The ionisation energy and band gap of 15 films with (11-20) faces are given in the table. All of them were obtained from calculations with r2SCAN in the unnamed plane-wave code.

| crystal | crystal structure | film | ionisation energy (eV) | band gap (eV) |
|---|---|---|---|---|
| NaCoO2(11-20) | R-3m | 7.2 Å | 3.6 | 0.4 |
| ScInN2(11-20) | R-3m | 11.5 Å | 4.2 | 0.6 |
| In2CS(11-20) | R3m | 7.7 Å | 5.0 | 0.8 |
| Si3Ge4C(11-20) | R3m | 3.7 Å | 5.1 | 0.8 |
| Li5Ga5Te8S2(11-20) | – | 11 Å, S at the surface | 5.4 | 1.1 |
| MgZnO2(11-20) | R-3m | 7.5 Å | 4.9 | 1.2 |
| GaAlAs2(11-20) | P3m1 | 12.0 Å | 5.5 | 1.5 |
| Al2PN(11-20) | P3m1 | 5.2 Å | 5.6 | 1.9 |
| Al4PN3(11-20) | P3m1 | 6.5 Å | 5.0 | 1.9 |
| Ga2In3As3P2(11-20) | R3m | 4.1 Å | 5.5 | 2.0 |
| ZnBe3Te2S2(11-20) | R3m | 5.8 Å | 5.9 | 2.0 |
| ScInCdO4(11-20) | R3m | 3.4 Å | 6.2 | 2.4 |
| Gd2O3(11-20) | – | 7 Å, Gd at the surface | 4.2 | 2.8 |
| MgZnSeS(11-20) | P3m1 | 10.1 Å | 6.3 | 3.1 |
| RbSbF6(11-20) | R-3 | 3.9 Å | 10.0 | 6.7 |

On the whole, the band gap goes up with the ionisation energy: where the ionisation energy is higher, the band gap is mostly larger too. Compare GaAlAs2(11-20) with Gd2O3(11-20): the ionisation energy is 5.5 eV for GaAlAs2(11-20) and 4.2 eV for Gd2O3(11-20), so GaAlAs2(11-20) has the higher ionisation energy. Even so, its band gap of 1.5 eV is smaller than the 2.8 eV of Gd2O3(11-20).